Calculated values of lattice parameter a and density are tabulated for 9 crystals of the CsCl type. The method is AM05 and the program SIESTA 5.4.2. The mean atomic mass column is obtained from the formula, not from the calculations.

```
crystal	a (Å)	density (g/cm³)	mean atomic mass (u)
SrCd	3.98	5.28	100.02
MgPd	3.16	6.91	65.36
BaCd	4.13	5.87	124.87
CaCd	3.75	4.79	76.24
ScCd	3.48	6.19	78.68
CuPd	2.96	10.93	84.98
AlNi	2.86	6.07	42.84
RuSi	2.91	8.70	64.58
ScCu	3.20	5.52	54.25
```

There is a general tendency for the lattice parameter a to increase with the mean atomic mass. The tendency does not hold for CuPd and CaCd. Although CuPd has the higher mean atomic mass of the two (84.98 u, 76.24 u), its lattice parameter a of 2.96 Å is smaller than the 3.75 Å of CaCd. The largest lattice parameter a belongs to BaCd (4.13 Å) and the smallest to AlNi (2.86 Å). In the series CaCd 3.75 Å, SrCd 3.98 Å, BaCd 4.13 Å, only one element changes, going down a group, and the lattice parameter a rises at each step.